**Calculated outward shift of the neighbours and gap between filled and empty levels of point defects in crystals that contain lanthanum**

So far, 10 point defects in crystals that contain lanthanum have been calculated with PBEsol in VASP 6.6.1, and their outward shift of the neighbours and gap between filled and empty levels are listed in the table.

```
crystal	crystal structure	defect	mean outward shift of neighbours (Å)	gap between filled and empty levels (eV)
LaYO3	P2/m	La vacancy, cell of 29 atoms	0.36	0.00
La4Y2O9	C2/m	Y vacancy, cell of 29 atoms	0.36	0.00
LaYTa2O8	P2	La-on-Ta antisite (site 2 of 2), cell of 24 atoms	0.28	0.00
LaCuSO	P4/nmm	La vacancy, +1% biaxial strain in the (001) plane, cell of 31 atoms	0.22	0.00
La3Al3N2O6	Cm	La vacancy (next to 1 N and 3 O), cell of 27 atoms	0.15	0.23
LaIO	P4/nmm	O vacancy, cell of 23 atoms	0.07	0.81
La2O3	P-3m1	O vacancy (6-fold site), −1% biaxial strain in the (0001) plane, cell of 29 atoms	0.07	0.45
La5YO9	Cm	O vacancy (site 5 of 9), cell of 29 atoms	0.06	0.38
LaTlSe2	R-3m	Se-on-Tl antisite, cell of 28 atoms	0.00	0.28
La2I3Br3	P-6	Br-on-I antisite, cell of 24 atoms	-0.02	2.64
```

Crystals with a larger gap between filled and empty levels mostly have a smaller outward shift of the neighbours, though not in every case. Against this trend, the O vacancy in LaIO has a larger gap between filled and empty levels than the Se-on-Tl antisite in LaTlSe2 (0.81 eV and 0.28 eV), but its outward shift of the neighbours of 0.07 Å is larger than the 0.00 Å of the Se-on-Tl antisite in LaTlSe2.